Listed here are the density of states near the Fermi level and Fermi velocity of 11 elemental crystals, as obtained from LDA (VWN) calculations run in FLEUR MaX-R8.1. The crystal structures had been relaxed with PBEsol before these calculations.

```
crystal        DOS within 0.2 eV of the Fermi level (states/eV per atom)  mean Fermi velocity (×10⁵ m/s)
Er (fcc)                                                           15.29                             0.3
Pt (R-3m)                                                           1.82                             3.6
Pt (P6_3/mmc)                                                       1.75                             3.4
Ru (fcc)                                                            1.04                             7.0
Fe (bcc)                                                            0.99                             4.1
Ir (fcc)                                                            0.90                             8.0
Li (fcc)                                                            0.51                             7.8
Si (I4_1/amd)                                                       0.35                            12.8
Au (fcc)                                                            0.29                            13.3
Ag (bcc)                                                            0.28                            13.7
Ag (fcc)                                                            0.26                            14.2
```

- Of the crystals in the table, Er has the highest density of states near the Fermi level (15.29 states/eV per atom) and Ag (fcc) the lowest (0.26 states/eV per atom).
- If one sorts the crystals by density of states near the Fermi level, the Fermi velocity mostly moves the other way: a higher density of states near the Fermi level tends to come with a lower Fermi velocity.
- Compare Pt (R-3m) with Pt (P6_3/mmc). The density of states near the Fermi level of Pt (R-3m) is higher (1.82 states/eV per atom against 1.75 states/eV per atom), while its Fermi velocity is higher (3.6 ×10⁵ m/s against 3.4 ×10⁵ m/s), contrary to the tendency.